Results for point defects in crystals that contain mercury: distance to the site's neighbours and substitution energy

This table holds calculated distance to the site's neighbours and substitution energy for 11 point defects in crystals that contain mercury. The calculations were done in CP2K at the LDA level.

| crystal | crystal structure | defect | mean distance to neighbours (Å) | substitution energy (eV) |
|---|---|---|---|---|
| MgHgS2 | R3m | Al-doped, +1.5% biaxial strain in the (0001) plane, cell of 28 atoms | 2.273 | -1.54 |
| Cd4Hg2SeS5 | P3m1 | Al-doped, cell of 36 atoms | 2.362 | -1.29 |
| HgSe | zinc blende | P-doped, cell of 54 atoms | 2.436 | 1.04 |
| HgZnTe2 | P3m1 | As-doped, cell of 36 atoms | 2.440 | 0.86 |
| Na4HgP2 | R-3m | As-doped, cell of 28 atoms | 2.464 | -0.16 |
| Cd2HgS3 | Imm2 | In-doped, −0.75% biaxial strain in the (001) plane, cell of 30 atoms | 2.490 | 0.40 |
| ZnHgTeS | Pmm2 | Sb-doped, cell of 32 atoms | 2.616 | 1.01 |
| CdHgTeSe | R3m | In-doped, cell of 28 atoms | 2.743 | 0.55 |
| HgS | zinc blende | Te-doped, cell of 32 atoms | 2.751 | 0.42 |
| ZnHgS2 | Cm | Br-doped, cell of 36 atoms | 2.787 | 0.65 |
| CdHg2Te3 | P3m1 | I-doped, cell of 24 atoms | 3.067 | -0.02 |

The substitution energy ranges from -1.54 eV for Al-doped MgHgS2 to 1.04 eV for P-doped HgSe. Sorting the crystals by substitution energy does not bring the distance to the site's neighbours into any recognisable order. The mean substitution energy is 0.84 eV for the 3 crystals that contain zinc and -0.07 eV for all others. We treat the defects as neutral, and the energies given are for exchange of atoms with the pure elements.